This report covers 8 crystals of space group R3m. Their effective hole mass and mean nearest-neighbour distance were obtained from r2SCAN+rVV10 calculations carried out in VASP 6.6.1 and are given in the following table. It remains outside the scope of such calculations to show whether all these crystals can be made, and some are known only on paper.

```
crystal	hole mass (mₑ)	mean nearest-neighbour distance (Å)
BAsN2	1.39	1.703
ScInN2	0.92	2.113
ScGaTeSe2	0.60	2.678
Ga2TeSe	0.27	2.497
ScBiTe2S	0.26	2.865
BiSbTe2S	0.17	2.975
GeBiSbTe4	0.12	2.996
GeSb2Te3S	0.11	2.898
```

On the whole, effective hole mass and mean nearest-neighbour distance move in opposite directions across the table, although individual crystals depart from this. ScGaTeSe2 and Ga2TeSe form an exception: the larger effective hole mass belongs to ScGaTeSe2 (0.60 mₑ, compared with 0.27 mₑ), whereas its mean nearest-neighbour distance (2.678 Å) is larger than that of Ga2TeSe (2.497 Å). For the 3 entries that contain antimony, the mean effective hole mass amounts to 0.13 mₑ, as against 0.69 mₑ for the remainder. Of the crystals in the table, BAsN2 has the largest effective hole mass, at 1.39 mₑ, and GeSb2Te3S the smallest, at 0.11 mₑ.